## Calculated densities of states near the Fermi level for crystals that contain boron

The following table gives calculated densities of states near the Fermi level for 6 crystals that contain boron. The calculations used PW91 and were carried out with Quantum ESPRESSO 7.5. The geometries used here were obtained from an earlier relaxation with PBE. Mean atomic masses are derived from the formulas and do not depend on the calculations.

```
crystal,structure,mean atomic mass (u),DOS within 0.2 eV of the Fermi level (states/eV per atom)
RbB2C6,Amm2,20,0.23
KB2C6,Amm2,15,0.23
ScVB4,Pmmm,23,0.20
ScTaB4,Pmmm,45,0.11
GaB3As4,R3m,50,0.05
CsB2C6,Amm2,25,0.23
```

In general, a higher mean atomic mass is accompanied by a lower density of states near the Fermi level, with some exceptions. The tendency does not hold for CsB2C6 and ScVB4. Although the mean atomic mass of CsB2C6 is higher (25 u compared with 23 u), its density of states near the Fermi level, 0.23 states/eV per atom, is higher than that of ScVB4, 0.20 states/eV per atom. The 3 crystals that contain carbon have a mean density of states near the Fermi level of 0.23 states/eV per atom, compared with 0.12 states/eV per atom for the others.